# Crystals that contain iridium: elastic constant C44 and elastic constant C33

Below are 11 crystals that contain iridium with their elastic constant C44 and elastic constant C33. Each value was calculated in SevenNet 0.13.0 with SevenNet-0. These calculations do not show whether all of these crystals can be made. Some exist only on paper.

| crystal | structure | C44 (GPa) | C33 (GPa) |
|---|---|---|---|
| MnIr | P4/mmm | 98.2 | 372.42 |
| RhIr2Mo | P3m1 | 54.6 | 410.63 |
| Ca2Ir3O8 | R-3m | 20.5 | 102.66 |
| Co3Ni3Ir | R3m | 61.9 | 350.38 |
| Mn3Al3Ir2 | P-6m2 | 31.7 | 228.58 |
| Cu3Ir | R-3m | 30.6 | 233.36 |
| Ir3RuO8 | R-3 | 94.0 | 384.60 |
| NiIrSiGe | P4mm | 24.3 | 275.91 |
| Sr2ZrIrO6 | P4/mmm | 45.6 | 294.58 |
| TiAlCoIr | P4mm | 72.3 | 246.98 |
| Ti2Al3IrRu4 | P4mm | 68.4 | 289.17 |

The highest elastic constant C33 belongs to RhIr2Mo (410.63 GPa). The lowest elastic constant C33 belongs to Ca2Ir3O8 (102.66 GPa). Sorting by elastic constant C44 roughly sorts by elastic constant C33 too. Crystals with a higher elastic constant C44 mostly have a higher elastic constant C33. TiAlCoIr is an exception. Its elastic constant C44 is higher than that of RhIr2Mo (72.3 GPa against 54.6 GPa). Yet its elastic constant C33 is lower: 246.98 GPa against 410.63 GPa. Mn3Al3Ir2 and NiIrSiGe also break the trend. Elastic constant C44: 31.7 GPa for Mn3Al3Ir2, 24.3 GPa for NiIrSiGe. Elastic constant C33: 228.58 GPa for Mn3Al3Ir2, 275.91 GPa for NiIrSiGe. So Mn3Al3Ir2 has the higher elastic constant C44 but the lower elastic constant C33.